Crystals of space group I-42m that contain sulfur: shear modulus, lattice parameter a and Poisson's ratio

These 6 crystals of space group I-42m that contain sulfur are listed with their shear modulus, lattice parameter a and Poisson's ratio, which we calculated with PET-MAD-S 1.6 in UPET 0.3.1.

```
crystal    shear modulus (GPa)  a (Å)  Poisson's ratio
TiAg4S4                     14   6.01           0.3582
Na2CdSiS4                    9   5.51           0.4013
GaCd2CuS4                   22   5.57           0.3522
BeAg2SnS4                   23   5.24           0.3327
BeAg2PbS4                   19   5.37           0.3564
BeAg2GeS4                   27   5.06           0.3220
```

Looking at shear modulus, the range runs from 9 GPa for Na2CdSiS4 up to 27 GPa for BeAg2GeS4. The ranking by Poisson's ratio is the ranking by shear modulus turned upside down, without exception.